Density and mean nearest-neighbour distance for a set of crystals that contain nitrogen

For 9 crystals that contain nitrogen, density and mean nearest-neighbour distance were computed at the MACE-MPA-0 level using MACE 0.3.16 and are summarized in the table. The mean atomic mass is not a calculated quantity. It follows directly from the chemical formula.

```
crystal,structure,mean atomic mass (u),density (g/cm³),mean nearest-neighbour distance (Å)
Hf2Al3C2N3,Imm2,50,8.013,2.1286
CrWN2,P-62m,66,12.094,2.0947
Al3Ga2InN6,Cm,35,4.938,1.9323
GaBN2,P3m1,27,5.179,1.6537
In2AsN,R3m,80,5.920,2.3490
Sc3InN4,Fmmm,38,5.388,2.2459
Ti4CN3,Cmmm,31,5.286,2.1198
Al4Ga4As3PN4,R3m,44,4.385,2.0654
HfTiTaN3,P3m1,75,11.639,2.1823
```

In most cases the density is higher where the mean atomic mass is higher. For Al4Ga4As3PN4 and Ti4CN3 the trend does not hold: Al4Ga4As3PN4 has the higher mean atomic mass (44 u, 31 u for Ti4CN3), and its density of 4.385 g/cm³ is lower than the 5.286 g/cm³ of Ti4CN3. The volume per atom of Al4Ga4As3PN4 (16.53 Å³) exceeds that of Ti4CN3 (9.64 Å³). Because density is mean atomic mass over volume per atom, this is why Al4Ga4As3PN4 is less dense although its atoms are heavier. Among the listed crystals, density is highest for CrWN2 (12.094 g/cm³) and lowest for Al4Ga4As3PN4 (4.385 g/cm³).